**Longitudinal speed of sound and volume per atom computed for a set of crystals of space group P3m1**

The table below lists the longitudinal speed of sound and volume per atom of 13 crystals of space group P3m1, all calculated with MACE-MPA-0 in MACE 0.3.16.

```
crystal      longitudinal speed of sound (km/s)  volume per atom (Å³)
Al3CoRh                                   6.574                 14.72
ZnBeS2                                    6.296                 17.34
CoNi2Cu                                   5.576                 11.13
AlGa2SbP2                                 5.191                 23.66
MgZn4Cd3O8                                5.106                 13.99
Ga3As2P                                   5.073                 22.68
MgZn2HgS4                                 4.422                 22.60
Co5CuAg6                                  4.232                 14.81
Zn3Cd3SeS5                                4.216                 23.71
Mg6Te5Se                                  3.917                 33.22
In8Sb3As3P2                               3.771                 31.20
Cd3HgSeS3                                 3.497                 27.46
Ga2BiAs                                   3.247                 28.63
```

No crystal in the table has a longitudinal speed of sound above that of Al3CoRh (6.574 km/s) or below that of Ga2BiAs (3.247 km/s). There is a rough trend in the table: a larger volume per atom mostly comes with a lower longitudinal speed of sound. Take AlGa2SbP2 (volume per atom 23.66 Å³, longitudinal speed of sound 5.191 km/s) and Co5CuAg6 (volume per atom 14.81 Å³, longitudinal speed of sound 4.232 km/s). The first has the larger volume per atom, but its longitudinal speed of sound is higher, which goes against the trend. The mean longitudinal speed of sound is 3.877 km/s among the 3 crystals that contain selenium and 4.949 km/s among the rest. The volume per atom barely differs between Al3CoRh (14.72 Å³) and Co5CuAg6 (14.81 Å³). The longitudinal speed of sound does: 6.574 km/s against 4.232 km/s.

Keep in mind that these calculations say nothing about whether every one of these crystals can actually be made. Some exist only on paper.